What follows is a table of work function and mean nearest-neighbour distance for 15 films that contain gallium, all of it calculated with PBE in VASP 6.6.1.

```
crystal            crystal structure                     film  work function (eV)  mean nearest-neighbour distance (Å)
ScGaInN3(100)                 P2_1/m                   16.7 Å               5.081                               2.1413
Ga5As3N2(110)                      –   10 Å, N at the surface               4.775                               2.2124
Ga2SbN(110)                        –    9 Å, N at the surface               4.789                               2.2154
GaP(0001)                          –  13 Å, Ga at the surface               4.399                               2.3369
Ga3Sb2N(110)                       –   13 Å, N at the surface               4.747                               2.3627
Al2Ga4Sb4AsN(010)                  –    9 Å, N at the surface               4.551                               2.4593
Al2GaInCu2(110)                    –   9 Å, Ga at the surface               4.257                               2.5213
AlGa2As3(001)                      –   8 Å, Ga at the surface               4.718                               2.6389
HfVGa(001)                         –   7 Å, Ga at the surface               3.504                               2.6584
CaGa2Sb2(11-20)                 R-3m                    6.5 Å               4.049                               2.7026
GaSe(11-20)                NiAs type                    5.8 Å               5.038                               2.7141
GaInSb2(010)                      Cm                    8.7 Å               4.294                               2.8368
Y2GaSn2As(010)                  Amm2                    4.4 Å               3.307                               2.8780
ScGa(110)                  CsCl type                    9.5 Å               3.725                               2.9011
Sc4GaIn(11-20)                 P-6m2                    9.9 Å               3.745                               2.9209
```

I see a general tendency for the mean nearest-neighbour distance to be smaller when the work function is larger. It is a tendency, not a law. The rule does not hold for GaSe(11-20) compared with GaP(0001). Its work function is larger (5.038 eV versus 4.399 eV), but its mean nearest-neighbour distance is larger (2.7141 Å versus 2.3369 Å). GaInSb2(010) and HfVGa(001) also go against the trend. With 4.294 eV, the work function of GaInSb2(010) is larger than the 3.504 eV of HfVGa(001), but its mean nearest-neighbour distance is larger, at 2.8368 Å compared with 2.6584 Å. The work function barely separates ScGaInN3(100) (5.081 eV) from GaSe(11-20) (5.038 eV). The mean nearest-neighbour distance does, at 2.1413 Å against 2.7141 Å.